## Density and Young's modulus of crystals of space group Fm-3m from calculation

We calculated the density and Young's modulus of 12 crystals of space group Fm-3m with LDA in SIESTA, and the table collects the results. Unlike the other columns, the mean atomic mass comes directly from the formula, not from the calculations.

| crystal | density (g/cm³) | Young's modulus (GPa) | mean atomic mass (u) |
|---|---|---|---|
| TiSnCl6 | 2.438 | 28.1 | 47 |
| Li3As | 2.917 | 92.9 | 24 |
| TiSnF6 | 3.126 | 43.5 | 35 |
| TiSnBr6 | 3.536 | 23.8 | 81 |
| Na3Bi | 4.454 | 29.2 | 69 |
| Li3Bi | 5.385 | 63.9 | 57 |
| Ba2NaBrO6 | 5.979 | 162.0 | 47 |
| Ba2LiBrO6 | 6.073 | 156.3 | 46 |
| Cs2CdPbF6 | 6.147 | 61.6 | 70 |
| Ba2BiAsO6 | 7.642 | 186.4 | 65 |
| Nb3Ag | 9.392 | 110.5 | 97 |
| NbAg3 | 10.548 | 129.1 | 104 |

The Young's modulus and the density tend to rise together: a higher Young's modulus usually means a higher density. Li3As and Na3Bi go against this tendency: Li3As has the higher Young's modulus (92.9 GPa against 29.2 GPa), yet its density, 2.917 g/cm³, is lower than that of Na3Bi, 4.454 g/cm³. Replacing one element by the next one down its group lowers the Young's modulus each time: TiSnF6 43.5 GPa, TiSnCl6 28.1 GPa, TiSnBr6 23.8 GPa.